For 8 crystals that contain silicon, the band gap and formation energy were calculated in Quantum ESPRESSO at the PBE level and are listed below.

```
crystal              band gap (eV)  formation energy (eV/atom)
InSi (wurtzite)               0.00                      0.4874
CoSi (P6_3/mmc)               0.00                      0.1119
Si7Ge (R3m)                   0.55                      0.0088
Co2PtRuSi8 (P4/mmm)           0.00                     −0.4086
LaAlSi (P-6m2)                0.00                     −0.6733
Y2Si3N4O3 (P-42_1m)           2.85                     −2.0881
Si3Ge2O10 (C2)                4.43                     −2.2889
Si3GeO8 (Immm)                3.61                     −2.3281
```

Of the crystals in the table, 3 contain oxygen. Their mean band gap is 3.63 eV, compared with 0.11 eV for the remainder. As a general tendency, a higher formation energy goes with a smaller band gap in this table. One exception: Si7Ge has the higher formation energy (0.0088 eV/atom against −0.6733 eV/atom for LaAlSi), yet its band gap (0.55 eV) is larger than that of LaAlSi (0.00 eV).